### Crystals that contain silver and their calculated densities of states near the Fermi level

The table gives the densities of states near the Fermi level calculated for 9 crystals that contain silver. The calculations were performed with VASP 6.6.1 at the PBEsol level. The structures used here were obtained from a preceding relaxation with PBE. The mean atomic mass is included for reference and is derived from the chemical formula rather than from the calculations.

```
crystal      structure  DOS within 0.2 eV of the Fermi level (states/eV per atom)  mean atomic mass (u)
In2Ag           I4/mcm                                                       0.38                112.50
In4CuAg           I422                                                       0.41                105.12
RbYAg8            C2/m                                                       0.33                103.73
In3Cu2Ag2Sn       Pmm2                                                       0.33                100.75
AlAg6Sb           Pmm2                                                       0.28                 99.50
AlAg6Sn           Pmm2                                                       0.29                 99.11
InNiAg        P6_3/mmc                                                       0.54                 93.79
Ni2Cu3AgSn2       Amm2                                                       0.46                 81.66
Sr2TlAgO4       P4/mmm                                                       0.04                 68.94
```

Among the crystals considered, InNiAg has the highest density of states near the Fermi level, at 0.54 states/eV per atom, while the lowest density of states near the Fermi level, 0.04 states/eV per atom, is obtained for Sr2TlAgO4. The density of states near the Fermi level does not vary in any systematic way with the mean atomic mass for these crystals.

The synthesizability of these crystals cannot be inferred from calculations of this kind, and a number of them exist only on paper.